Below are 15 point defects in crystals that contain arsenic. Their outward shift of the neighbours, maximum shift of a host atom and maximum gap near the Fermi level were calculated using PBEsol as implemented in the unnamed plane-wave code.

| crystal | crystal structure | defect | mean outward shift of neighbours (Å) | max. shift of a host atom (Å) | max. gap near the Fermi level (eV) |
|---|---|---|---|---|---|
| SrZnCdAs2 | P3m1 | As-on-Cd antisite, cell of 45 atoms | -0.051 | 0.07 | 0.239 |
| Ga5As4P | Imm2 | Ga-on-As antisite (site 1 of 2), cell of 30 atoms | -0.022 | 0.06 | 0.255 |
| GaBAs2 | R3m | As-on-Ga antisite, cell of 28 atoms | 0.115 | 0.28 | 0.260 |
| AlGaIn4As6 | Cm | As vacancy (site 3 of 4), cell of 35 atoms | -0.239 | 0.69 | 0.292 |
| Al5In2As4P3 | R3m | P vacancy (next to 1 Al and 3 In), cell of 41 atoms | -0.328 | 0.43 | 0.302 |
| In6As5P | Cm | As vacancy (site 2 of 5), cell of 35 atoms | -0.325 | 0.70 | 0.312 |
| Ga6AsP5 | P3m1 | As-on-Ga antisite (site 2 of 6), cell of 36 atoms | 0.128 | 0.13 | 0.384 |
| AlGa4As5 | R3m | Ga vacancy (site 1 of 4), cell of 39 atoms | -0.247 | 0.36 | 0.447 |
| Al2In3As2P3 | R3m | In vacancy (site 1 of 3), cell of 29 atoms | -0.382 | 0.59 | 0.510 |
| AlIn2As2P | Imm2 | As-on-Al antisite, cell of 30 atoms | 0.109 | 0.25 | 0.587 |
| Al2In2AsP3 | Cm | P vacancy (next to 1 Al and 3 In), +0.5% biaxial strain in the (001) plane, cell of 47 atoms | -0.216 | 0.59 | 0.754 |
| Al4As3P | Amm2 | Al vacancy (next to 3 As and 1 P), cell of 63 atoms | -0.215 | 0.28 | 1.035 |
| Al5Ga2InAs2P6 | P1 | As-on-P antisite (site 6 of 6), cell of 32 atoms | 0.060 | 0.06 | 1.401 |
| CsAs4F13 | I-4 | F vacancy (site 2 of 4), cell of 35 atoms | -0.191 | 0.20 | 2.517 |
| RbAsF6 | R-3 | F vacancy, cell of 23 atoms | -0.013 | 0.24 | 2.576 |

Of these crystals, the As-on-Ga antisite in Ga6AsP5 has the largest outward shift of the neighbours, at 0.128 Å, whilst the In vacancy in Al2In3As2P3 has the smallest outward shift of the neighbours, at -0.382 Å. In most cases a crystal with a larger outward shift of the neighbours has a smaller maximum shift of a host atom. Not every pair fits. The As-on-Ga antisite in GaBAs2 has an outward shift of the neighbours of 0.115 Å and the As-on-Cd antisite in SrZnCdAs2 one of -0.051 Å, yet the maximum shift of a host atom of the As-on-Ga antisite in GaBAs2 (0.28 Å) is larger than that of the As-on-Cd antisite in SrZnCdAs2 (0.07 Å). The P vacancy in Al2In2AsP3 and the Al vacancy in Al4As3P have nearly the same outward shift of the neighbours (-0.216 Å and -0.215 Å) but clearly different maximum shifts of a host atom (0.59 Å and 0.28 Å).